# Calculated defect formation energy and outward shift of the neighbours of silicon vacancies

The table below lists the defect formation energy and outward shift of the neighbours of 9 silicon vacancies, calculated with MACE-MPA-0 in MACE 0.3.16.

\begin{tabular}{lrrrr}
\hline
crystal & crystal structure & defect & defect formation energy (eV) & mean outward shift of neighbours (Å) \\
\hline
ZrHfSi2O8 & I-4m2 & Si vacancy (site 2 of 2), cell of 35 atoms & 14.39 & 0.06 \\
Hf3Si3N8 & R3 & Si vacancy, cell of 27 atoms & 5.90 & 0.32 \\
Li2SiO3 & Cmc2\_1 & Si vacancy, cell of 35 atoms & 10.89 & -0.14 \\
Si3Sn2 & R3m & Si vacancy (site 1 of 6), cell of 29 atoms & -0.62 & -0.49 \\
Si5Ge6Sn & Pmm2 & Si vacancy (site 3 of 3), cell of 23 atoms & 2.12 & -0.25 \\
Si3Ge & Pm & Si vacancy (site 9 of 9), cell of 23 atoms & 2.50 & -0.23 \\
TiSi & Cmmm & Si vacancy, cell of 31 atoms & 0.74 & -0.02 \\
Si14GeC & P-4m2 & Si vacancy (site 3 of 4), cell of 31 atoms & 2.24 & -0.29 \\
TaNiSi & half-Heusler & Si vacancy, cell of 23 atoms & 3.43 & 0.05 \\
\hline
\end{tabular}

At the top of the outward shift of the neighbours range sits the Si vacancy in Hf3Si3N8 with 0.32 Å. At the bottom is the Si vacancy in Si3Sn2 with -0.49 Å. Where defect formation energy is higher, outward shift of the neighbours is usually larger too. Against the tendency, the Si vacancy in Li2SiO3 shows a higher defect formation energy than the Si vacancy in TaNiSi (10.89 eV vs. 3.43 eV), while its outward shift of the neighbours is smaller (-0.14 Å vs. 0.05 Å). For the 3 entries that contain germanium, the mean outward shift of the neighbours comes to -0.26 Å. For the rest it is -0.04 Å.

Defect energies here are for neutral defects, with atoms exchanged with the pure elements.